**Band gaps of crystals of four elements**

Here we give the band gaps for 17 crystals of four elements. These are calculated values, obtained with mBJ in VASP 6.6.1. The structures were not relaxed with the method used for these calculations. They come from an earlier relaxation with PBE. The mean atomic mass depends only on the formula, so it is not a result of the calculations.

```
crystal      structure  mean atomic mass (u)  band gap (eV)
Sr2MgB2O6         C2/m                  28.8           6.48
Sc2AlGaN4          R3m                  30.3           1.69
HfTi2SiO8         C2/m                  35.9           2.84
Al2GaInN4        I-42m                  36.8           2.78
AlGa2Cu3O6        C2/m                  37.8           1.44
HfTi2RuO8         P422                  41.9           1.53
Hf2Si3GeN8          Pm                  44.7           3.18
K2TaNbO6         Fm-3m                  44.8           2.72
Al2GaIn3N6          Cm                  46.0           1.78
Sr2MgWO6          I4/m                  47.9           4.06
SrHfO2F2           R3m                  56.0           6.23
Ga2In3As2P3         Cm                  72.7           1.17
HfTiPb2O6         Amm2                  73.7           3.37
YTaPb2O6        P4/mmm                  78.0           2.89
Cs2TlBiF6        Fm-3m                  79.3           4.25
Cd6Te2SeS3        P3m1                  92.1           1.07
CsRbMg2I6        P-6m2                 102.8           4.27
```

The band gap ranges from 1.07 eV for Cd6Te2SeS3 to 6.48 eV for Sr2MgB2O6. The mean atomic mass and the band gap appear to vary independently here. Ga2In3As2P3 and HfTiPb2O6 have nearly the same mean atomic mass (72.7 u and 73.7 u), but their band gap differs clearly: 1.17 eV against 3.37 eV. Averaged over the 3 crystals that contain strontium, the band gap is 5.59 eV. For the remaining crystals the mean is 2.50 eV. Some of the crystals considered here exist only on paper, and calculations like these do not show which of them can be made.